This table covers 9 crystals that contain iridium. Its columns show the product of resistivity and mean free path and phonon-limited resistivity at 300 K. Each value is the result of a calculation with PBEsol, done in the unnamed code.

| crystal | resistivity × mean free path (×10⁻¹⁶ Ω m²) | resistivity from phonons at 300 K (μΩ cm) |
|---|---|---|
| Al3CuIr (P3m1) | 16.6 | 8 |
| LaIr2 (cubic Laves) | 31.6 | 53 |
| PtIr3 (P-6m2) | 4.4 | 16 |
| Al3NiRhIr (P4mm) | 12.6 | 12 |
| NiIr (R-3m) | 4.2 | 10 |
| IrRu (P4/mmm) | 3.9 | 6 |
| IrRu (WC type) | 5.0 | 8 |
| Al2RhIr (Heusler) | 16.9 | 5 |
| NbCu2Ir (P4/mmm) | 7.0 | 32 |

LaIr2 has the highest phonon-limited resistivity at 300 K in the table, at 53 μΩ cm. Al2RhIr has the lowest, at 5 μΩ cm. Knowing the phonon-limited resistivity at 300 K of a crystal in this table tells you little about its product of resistivity and mean free path.